Computed effective hole mass, formation energy and effective electron mass for crystals of three elements

I calculated the effective hole mass, formation energy and effective electron mass of 9 crystals of three elements with PBE+D3 in GPAW and list the results in the table below.

| crystal | structure | hole mass (mₑ) | formation energy (eV/atom) | electron mass (mₑ) |
|---|---|---|---|---|
| AlInO3 | R-3c | 1.674 | -2.240 | 0.27 |
| Na3I2Cl | P-3m1 | 0.818 | -1.659 | 0.33 |
| CdHgBr4 | P-4m2 | 0.817 | -0.821 | 0.31 |
| GaAlN2 | P3m1 | 0.635 | -0.936 | 0.23 |
| AlGaTe2 | P3m1 | 0.286 | -0.367 | 0.36 |
| Al3SbAs2 | P3m1 | 0.228 | -0.340 | 0.10 |
| Al4SbAs3 | Amm2 | 0.220 | -0.372 | 0.13 |
| In2SeS | P6_3mc | 0.204 | -0.577 | 0.11 |
| In4Se3S | P3m1 | 0.141 | -0.559 | 0.08 |

As a rule, though not without exceptions, the crystals with a larger effective hole mass are those whose formation energy is lower. An exception: AlGaTe2 has a larger effective hole mass than In2SeS (0.286 mₑ against 0.204 mₑ), yet its formation energy of -0.367 eV/atom is higher than the -0.577 eV/atom of In2SeS. For Na3I2Cl and CdHgBr4, the formation energies (-1.659 eV/atom and -0.821 eV/atom) differ clearly, although the effective hole masses (0.818 mₑ and 0.817 mₑ) are nearly the same.